Crystals that contain yttrium: product of resistivity and mean free path and transverse speed of sound

For 6 crystals that contain yttrium we calculated the product of resistivity and mean free path and transverse speed of sound with PBEsol in the unnamed plane-wave code, and the results are gathered in the table below.

| crystal | structure | resistivity × mean free path (×10⁻¹⁶ Ω m²) | transverse speed of sound (km/s) |
|---|---|---|---|
| YAl3 | Cu3Au type | 14.046 | 4.18 |
| YTiGa | P4/nmm | 16.647 | 2.60 |
| Y3ScO | Pm-3m | 12.744 | 2.49 |
| YSc3N | Pm-3m | 8.357 | 2.42 |
| YSe | rock salt | 10.388 | 2.39 |
| YSn3 | Cu3Au type | 9.003 | 1.69 |

Crystals with a larger product of resistivity and mean free path mostly have a higher transverse speed of sound as well, although the trend is not strict. The tendency does not hold for YTiGa and YAl3. Although the product of resistivity and mean free path of YTiGa is larger (16.647 ×10⁻¹⁶ Ω m² against 14.046 ×10⁻¹⁶ Ω m²), its transverse speed of sound is lower than that of YAl3 (2.60 km/s against 4.18 km/s). The highest transverse speed of sound in the table belongs to YAl3 (4.18 km/s), and the lowest to YSn3 (1.69 km/s).